## Crystals of space group Imma: calculated mean nearest-neighbour distance and density

In the following table you will find 11 crystals of space group Imma together with their mean nearest-neighbour distance and density. All of these numbers were calculated with PBEsol in GPAW 26.7.0.

| crystal | mean nearest-neighbour distance (Å) | density (g/cm³) |
|---|---|---|
| InCuAg | 2.719 | 9.39 |
| FeCo | 2.422 | 8.63 |
| Pb4Se3S | 2.990 | 8.24 |
| WSnSe4 | 2.555 | 6.74 |
| In2AsP | 2.729 | 6.52 |
| MoSe3 | 2.467 | 6.26 |
| Mg2HfO4 | 2.033 | 5.88 |
| BaPdS2 | 2.586 | 5.87 |
| AlGaTe3 | 2.666 | 5.78 |
| CaZn2 | 2.749 | 4.72 |
| MgH2 | 1.849 | 0.88 |

As far as this table goes, the density does not follow the mean nearest-neighbour distance in any recognisable way. Of all the crystals here, Pb4Se3S has the largest mean nearest-neighbour distance (2.990 Å), while MgH2 has the smallest (1.849 Å).